Table of maximum atomic spin moment and maximum gap near the Fermi level for nitrogen vacancies

VASP was used to calculate maximum atomic spin moment and maximum gap near the Fermi level at the LAK level for 7 nitrogen vacancies, and the table reports the values obtained. Prior to these calculations, all structures were relaxed with PBEsol.

```
crystal,crystal structure,defect,max. spin moment of an atom (μB),max. gap near the Fermi level (eV)
Al3GaB2N6,Cm,"N vacancy (site 6 of 6), cell of 35 atoms",0.29,2.7
Ge2SiN4,I-42d,"N vacancy, cell of 27 atoms",0.24,1.0
GaAlN2,P-4m2,"N vacancy, cell of 31 atoms",0.17,2.5
Si5GeN8,Pm,"N vacancy (site 1 of 8), cell of 27 atoms",0.24,1.5
Si3N4,I-43d,"N vacancy, cell of 27 atoms",0.11,2.2
Si3Ge3N8,R3,"N vacancy (next to 2 Ge and 1 Si), cell of 27 atoms",0.23,1.0
Si2GeN4,Cc,"N vacancy (site 2 of 4), cell of 27 atoms",0.16,1.1
```

Of the crystals in the table, 4 contain germanium. Their mean maximum gap near the Fermi level is 1.1 eV, compared with 2.5 eV for the others. From these data, no systematic connection between maximum atomic spin moment and maximum gap near the Fermi level can be stated.